Calculated with rev-vdW-DF2 in VASP 6.6.1: maximum atomic spin moment and maximum shift of a host atom for 12 point defects in crystals that contain chromium.

```
crystal,crystal structure,defect,max. spin moment of an atom (μB),max. shift of a host atom (Å)
CrTe2,P-3m1,"Cr vacancy, cell of 26 atoms",2.681,0.1
TaCrS4,P-6m2,"Cr-on-Ta antisite, cell of 24 atoms",0.937,0.1
CrTeSe,P3m1,"Se-on-Te antisite, cell of 27 atoms",2.593,0.1
CrPtSe4,P-3m1,"Se-on-Cr antisite, cell of 24 atoms",2.630,0.1
CrMoTe4,P-6m2,"Cr vacancy, cell of 23 atoms",2.061,0.1
CrCl3,R-3,"Cr vacancy, cell of 31 atoms",2.813,0.2
CrBr3,R-3,"Cr vacancy, cell of 31 atoms",2.868,0.2
VCrTe2Se2,P-6m2,"Te-on-Cr antisite, cell of 24 atoms",1.204,0.2
CrBrO,Pmmn,"Cr vacancy, cell of 23 atoms",2.608,0.3
CrSe2,P6_3/mmc,"B interstitial, +1% biaxial strain in the (0001) plane, cell of 25 atoms",0.598,0.3
CrSiTe3,R-3,"C interstitial, cell of 31 atoms",3.029,0.6
CrWTe4,P-6m2,"Te interstitial, cell of 25 atoms",2.123,1.8
```

In this set, maximum atomic spin moment does not follow maximum shift of a host atom in any clear way. The C interstitial in CrSiTe3 has the largest maximum atomic spin moment at 3.029 μB. The B interstitial in CrSe2 has the smallest maximum atomic spin moment at 0.598 μB.